This table gives calculated values, not measured ones: the density of states near the Fermi level and maximum shift of a host atom of 8 point defects in crystals that contain germanium, obtained with rVV10 in the unnamed code.

<table>
<tr><th>crystal</th><th>crystal structure</th><th>defect</th><th>DOS within 0.4 eV of the Fermi level (states/eV per atom)</th><th>max. shift of a host atom (Å)</th></tr>
<tr><td>GaGe3BiTe6</td><td>Cm</td><td>Ge vacancy (site 1 of 3), cell of 32 atoms</td><td>0.4</td><td>0.258</td></tr>
<tr><td>Ga2GeSb2Te7</td><td>P3m1</td><td>Te-on-Sb antisite (site 2 of 2), cell of 36 atoms</td><td>0.4</td><td>0.068</td></tr>
<tr><td>GaGe2SbTe5</td><td>P3m1</td><td>Ge-on-Sb antisite, cell of 36 atoms</td><td>0.4</td><td>0.208</td></tr>
<tr><td>InGe2SbTe5</td><td>P3m1</td><td>O interstitial, cell of 37 atoms</td><td>0.3</td><td>1.052</td></tr>
<tr><td>Ge2SnSb2Te6</td><td>R3m</td><td>Te vacancy (site 6 of 6), cell of 32 atoms</td><td>0.3</td><td>0.412</td></tr>
<tr><td>Sc2GeTe2Se2</td><td>R3m</td><td>Sc vacancy (next to 3 Se and 3 Te), cell of 27 atoms</td><td>0.3</td><td>0.594</td></tr>
<tr><td>Ge3Bi2Te6</td><td>R3m</td><td>Ge vacancy (site 2 of 3), cell of 32 atoms</td><td>0.2</td><td>0.199</td></tr>
<tr><td>GeSn5C4</td><td>R3m</td><td>C vacancy (site 4 of 4), cell of 29 atoms</td><td>0.2</td><td>0.223</td></tr>
</table>

The maximum shift of a host atom ranges from 0.068 Å for the Te-on-Sb antisite in Ga2GeSb2Te7 to 1.052 Å for the O interstitial in InGe2SbTe5. Sorting by density of states near the Fermi level leaves the maximum shift of a host atom without a recognizable pattern.